I calculated the effective hole mass, layer spacing and energy above the bulk of 14 sheets that contain selenium with rev-vdW-DF2, using VASP, and collected the results in the following table.

| crystal | form | hole mass (mₑ) | layer spacing (Å) | energy above the bulk (J/m²) |
|---|---|---|---|---|
| Ge2Sn2TeSe3 | 2 layers | 0.17 | 11.8425 | 0.50 |
| HfSe2 | 2 layers | 0.18 | 6.1700 | 0.35 |
| B2SeC | 2 layers | 0.26 | 5.9320 | 0.44 |
| SnSe | 4 layers | 0.27 | 5.8294 | 0.46 |
| BiSbTe2Se | 3 layers | 0.40 | 10.0610 | 0.35 |
| Sb2Se3 | 2 layers | 0.73 | 6.0498 | 0.47 |
| Sb4Se3S3 | 2 layers | 0.80 | 5.7886 | 0.51 |
| AlSe | 5 layers | 0.82 | 5.4587 | 0.28 |
| WSe2 | 5 layers | 0.87 | 6.5569 | 0.37 |
| AgBiP2Se6 | 2 layers | 1.18 | 6.6913 | 0.30 |
| Mo4Se7S | 2 layers | 1.49 | 6.4767 | 0.37 |
| GaInSe2 | 3 layers | 1.69 | 8.2203 | 0.26 |
| Ga3InSe4 | 2 layers | 2.06 | 8.1583 | 0.25 |
| Ga2SeS | 3 layers | 3.07 | 7.9120 | 0.27 |

Crystals with a higher energy above the bulk tended to have a smaller effective hole mass. Sb4Se3S3 and HfSe2 went against this. With 0.51 J/m², Sb4Se3S3 had a higher energy above the bulk than HfSe2, which had 0.35 J/m². Even so, the effective hole mass of Sb4Se3S3, 0.80 mₑ, was larger than that of HfSe2, 0.18 mₑ. A second departure from the tendency appeared for Mo4Se7S against AlSe. The higher energy above the bulk belonged to Mo4Se7S (0.37 J/m², compared with 0.28 J/m² for AlSe), but the effective hole mass we calculated for Mo4Se7S (1.49 mₑ) is larger than that for AlSe (0.82 mₑ). Averaged over the 3 crystals that contain gallium, the effective hole mass was 2.27 mₑ. For the other crystals it was 0.65 mₑ.